For 6 crystals of space group Immm that contain fluorine, we calculated the lattice parameter b and maximum atomic spin moment. The calculations used PBEsol and were carried out in GPAW 26.7.0. No calculation was needed for the mean atomic mass. The chemical formula fixes it.

| crystal | b (Å) | mean atomic mass (u) | max. spin moment of an atom (μB) |
|---|---|---|---|
| CrInF5 | 6.56 | 37 | 3.468 |
| CrGaF5 | 6.28 | 31 | 3.480 |
| ScCrF5 | 6.50 | 27 | 3.471 |
| AlNiF5 | 6.14 | 26 | 1.733 |
| AlFeF5 | 6.20 | 25 | 3.563 |
| CrAlF5 | 6.20 | 25 | 3.496 |

At the top of the lattice parameter b scale sits CrInF5, with 6.56 Å. At the bottom sits AlNiF5, with 6.14 Å. As a rule, the lattice parameter b is larger where the mean atomic mass is higher. AlNiF5 and AlFeF5 break the pattern. The mean atomic mass of AlNiF5, 26 u, is higher than the 25 u of AlFeF5. Even so, its lattice parameter b is smaller: 6.14 Å against 6.20 Å. The series CrAlF5 6.20 Å, CrGaF5 6.28 Å, CrInF5 6.56 Å swaps one element for the next one down its group. Each swap raises the lattice parameter b.